Transverse speed of sound, Young's modulus and minimum optical phonon frequency in crystals of space group Immm, computed values

The table lists transverse speed of sound, Young's modulus and minimum optical phonon frequency for 9 crystals of space group Immm, all calculated at the PET-OMAD-S level with UPET 0.3.1.

| crystal | transverse speed of sound (km/s) | Young's modulus (GPa) | min. optical phonon at Γ (cm⁻¹) |
|---|---|---|---|
| Ca2AgPd2 | 1.99 | 66.58 | 64.2 |
| YGa2N3 | 3.49 | 213.80 | -216.9 |
| Sc5In2N7 | 4.68 | 306.89 | 93.1 |
| Ta3NbSiC3 | 3.21 | 311.90 | 39.5 |
| ZrTi2N3 | 4.74 | 355.57 | 191.7 |
| Ti2Nb3CN4 | 4.49 | 372.49 | 107.9 |
| Sc4AlN5 | 6.06 | 381.28 | 103.5 |
| ZrTa6C7 | 3.41 | 396.80 | 78.8 |
| HfTa2V2C5 | 3.86 | 420.45 | 100.3 |

The transverse speed of sound ranges from 1.99 km/s for Ca2AgPd2 to 6.06 km/s for Sc4AlN5. In general, minimum optical phonon frequency and transverse speed of sound go up together here, with a few departures. Not every pair fits. Ca2AgPd2 has 64.2 cm⁻¹ for the minimum optical phonon frequency and YGa2N3 has -216.9 cm⁻¹, but the transverse speed of sound of Ca2AgPd2 (1.99 km/s) is lower than that of YGa2N3 (3.49 km/s). The 5 crystals that contain nitrogen have a mean transverse speed of sound of 4.69 km/s. The others average 3.12 km/s. In the phonon table, a negative frequency stands for an imaginary one. Any such entry means the structure is not stable in this form.